**Calculated mean nearest-neighbour distance, band gap and density for crystals that contain antimony**

For 7 crystals that contain antimony, we calculated the mean nearest-neighbour distance, band gap and density with r2SCAN+D3(BJ), using VASP 6.6.1. The results are collected in the following table. The mean atomic mass in the table is not a calculated result. It follows directly from the formula.

| crystal | mean nearest-neighbour distance (Å) | band gap (eV) | density (g/cm³) | mean atomic mass (u) |
|---|---|---|---|---|
| LiAuSb (half-Heusler) | 2.7397 | 0.0 | 8.541 | 108.6 |
| BiSb7 (R3m) | 2.9261 | 0.0 | 7.013 | 132.7 |
| In2SbAs (P-4m2) | 2.7008 | 0.0 | 5.647 | 106.6 |
| InBi2SbTe6 (Pm) | 3.0031 | 0.4 | 7.030 | 142.0 |
| Al6SbAs5 (P3m1) | 2.4605 | 0.8 | 3.862 | 54.9 |
| ScSbTe2Se (P2_1/m) | 2.7636 | 1.0 | 5.517 | 100.2 |
| Bi5Sb3Se12 (Pm) | 2.7258 | 1.1 | 6.970 | 117.9 |

The highest density in the table belongs to LiAuSb, with 8.541 g/cm³, and the lowest to Al6SbAs5, with 3.862 g/cm³. In most cases, the crystal with the higher mean atomic mass also has the higher density. BiSb7 and LiAuSb go against this tendency. With a mean atomic mass of 132.7 u, BiSb7 is above LiAuSb (108.6 u), while the density of BiSb7, 7.013 g/cm³, is lower than that of LiAuSb, 8.541 g/cm³. BiSb7 is less dense than LiAuSb even though its atoms are heavier. This comes down to volume per atom alone, with 31.414 Å³ for BiSb7 against 21.106 Å³ for LiAuSb. Although LiAuSb and In2SbAs are close in mean atomic mass, at 108.6 u and 106.6 u, their density is quite different (8.541 g/cm³ and 5.647 g/cm³).